Listed are 7 crystals that contain selenium with their longitudinal speed of sound and bulk modulus, all computed at the HSEsol level in the unnamed code.

```
crystal     structure  longitudinal speed of sound (km/s)  bulk modulus (GPa)
Pd3Se2            R32                                4.27               109.0
Ga2Cu2SeS3         C2                                5.29                84.4
GaCuSeS            Cc                                5.01                80.4
Ga2Cu2Se3S         C2                                4.76                76.7
Cd3PbSe4        Pm-3m                                3.81                67.9
CdPb3Se4        Pm-3m                                3.50                58.5
LiAl2AgSe4        I-4                                4.22                50.8
```

The bulk modulus ranges from 50.8 GPa for LiAl2AgSe4 to 109.0 GPa for Pd3Se2. Where the bulk modulus is higher, the longitudinal speed of sound is mostly higher as well. Against this, Pd3Se2 has a higher bulk modulus than GaCuSeS (109.0 GPa against 80.4 GPa) but a lower longitudinal speed of sound (4.27 km/s against 5.01 km/s).